### Crystals that contain tin: volume per atom, longitudinal speed of sound and bulk modulus

Values of volume per atom, longitudinal speed of sound and bulk modulus for 12 crystals that contain tin follow. They were calculated with SevenNet-0 in SevenNet 0.13.0. Mean atomic masses follow from the formulas, not from the calculations.

| crystal | structure | volume per atom (Å³) | mean atomic mass (u) | longitudinal speed of sound (km/s) | bulk modulus (GPa) |
|---|---|---|---|---|---|
| Cu5Au5Sn2 | P2_1 | 16.44 | 128.33 | 3.092 | 111.17 |
| Sn4Pb2Te3Se3 | P2/m | 31.06 | 125.75 | 3.030 | 37.79 |
| Ni3Sn2Bi2 | Cm | 19.80 | 118.78 | 3.301 | 84.35 |
| SnPb3S4 | P4/mmm | 26.56 | 108.57 | 3.422 | 49.94 |
| Ni2CuAg3Sn2 | P-4m2 | 16.19 | 92.75 | 3.586 | 102.84 |
| Sn2SeS | R-3m | 26.43 | 87.11 | 3.744 | 51.17 |
| SnS | rock salt | 25.02 | 75.38 | 3.933 | 52.67 |
| GaInSn2O6 | R3 | 13.07 | 51.80 | 5.515 | 139.72 |
| CdCoSn2O6 | R3 | 12.62 | 50.48 | 5.360 | 138.39 |
| Si10GeSn | Cm | 21.53 | 39.35 | 6.533 | 78.60 |
| SiGeSn2O8 | Cmm2 | 10.65 | 38.84 | 7.416 | 192.60 |
| LiFeSnO4 | I-4m2 | 11.66 | 35.07 | 5.622 | 110.22 |

Crystals with a higher mean atomic mass mostly have a lower longitudinal speed of sound. Cu5Au5Sn2 is an exception: its mean atomic mass is higher than that of Sn4Pb2Te3Se3 (128.33 u against 125.75 u), yet its longitudinal speed of sound is higher (3.092 km/s against 3.030 km/s).